# Table of Debye temperature and bulk modulus: crystals of space group Pm

This table covers 15 crystals of space group Pm. Their Debye temperature and bulk modulus come from PBEsol calculations run in VASP 6.6.1. The mean atomic mass is not a calculated result but follows from the formula.

```
crystal,mean atomic mass (u),elastic Debye temperature (K),bulk modulus (GPa)
MgZnCd2Te4,103.1,177.64,42
Cd4Te2SeS,102.0,169.09,47
PdPt2IrSi4,100.1,369.97,203
MgZn2CdTe4,97.2,191.48,43
AlGa2InSb4,96.0,242.21,50
MgZn2CdSe4,72.9,233.02,56
Zn4TeSe2S,72.4,268.97,63
Al3GaSb2As2,68.0,311.68,61
Mg4Te2SeS,57.9,216.45,43
MgZn2CdS4,49.5,299.86,67
Al6As5P,47.3,399.56,75
TaNbV2O10,38.3,444.81,148
Al2Ga2PN3,33.3,623.14,152
ScAl2GaN4,28.1,660.36,180
RbNa3Li4O4,20.5,403.84,32
```

As the mean atomic mass increases, the Debye temperature mostly decreases. Compare PdPt2IrSi4 with Mg4Te2SeS: the mean atomic mass is 100.1 u against 57.9 u, while the Debye temperature is 369.97 K against 216.45 K, so PdPt2IrSi4 has the higher Debye temperature despite the higher mean atomic mass. With almost equal mean atomic masses of 102.0 u and 100.1 u, the crystals Cd4Te2SeS and PdPt2IrSi4 still differ in Debye temperature, at 169.09 K and 369.97 K.